# Crystals that contain gold, with calculated Fermi velocity and volume per atom

The table listed the Fermi velocity and volume per atom of 13 crystals that contain gold, calculated with r2SCAN in GPAW.

| crystal | structure | mean Fermi velocity (×10⁵ m/s) | volume per atom (Å³) |
|---|---|---|---|
| AlAuO2 | P3m1 | 1.4 | 12.90 |
| Li2AuGe | F-43m | 10.0 | 14.87 |
| LiGa2Au | Heusler | 11.2 | 15.83 |
| ScZn2Au | Heusler | 6.8 | 16.17 |
| AuW | CsCl type | 3.8 | 16.72 |
| AgAu | P4/mmm | 12.9 | 17.55 |
| CuAu2Sn | Heusler | 9.8 | 17.84 |
| ScAg2Au | Heusler | 5.7 | 18.14 |
| ScAuHg2 | Heusler | 7.7 | 19.94 |
| CaInAu2 | Heusler | 10.3 | 21.34 |
| MgAuSn | half-Heusler | 10.4 | 22.29 |
| AuHg2Bi | F-43m | 8.1 | 24.13 |
| AuBiSe2 | R-3m | 6.0 | 24.37 |

Sorting the crystals by volume per atom left their values of Fermi velocity without any clear pattern. Of the crystals listed, AgAu had the highest Fermi velocity, 12.9 ×10⁵ m/s, and AlAuO2 had the lowest Fermi velocity, 1.4 ×10⁵ m/s.